We used SIESTA 5.4.2 with PBEsol to calculate the electron affinity, band gap and ionisation energy of 9 films with (11-20) faces. The table shows the values. The crystal structures had been relaxed beforehand with r2SCAN.

| crystal | crystal structure | film | electron affinity (eV) | band gap (eV) | ionisation energy (eV) |
|---|---|---|---|---|---|
| ZnSe(11-20) | wurtzite | 8.1 Å | 3.6 | 2.421 | 6.015 |
| CaCuP(11-20) | P6_3/mmc | 6.0 Å | 3.4 | 0.534 | 3.921 |
| ScInN2(11-20) | P3m1 | 5.3 Å | 3.3 | 0.911 | 4.174 |
| LuZnCuAs2(11-20) | P3m1 | 4.0 Å | 3.2 | 1.293 | 4.521 |
| Zn4HgTe5(11-20) | R3m | 4.4 Å | 3.1 | 2.342 | 5.425 |
| Si2Ge3Sn(11-20) | P3m1 | 4.1 Å, H-capped | 2.8 | 2.088 | 4.925 |
| Tl3AsSe3(11-20) | R3m | 4.9 Å | 2.5 | 1.840 | 4.350 |
| SiC(11-20) | wurtzite | 4.6 Å, H-capped | 1.9 | 3.555 | 5.471 |
| CsLuS2(11-20) | R-3m | 5.9 Å | 1.8 | 1.718 | 3.531 |

Where the ionisation energy is higher, the band gap is usually larger too. ScInN2(11-20) and CsLuS2(11-20) go against this tendency. The ionisation energy of ScInN2(11-20) is higher (4.174 eV against 3.531 eV), yet its band gap is smaller (0.911 eV against 1.718 eV).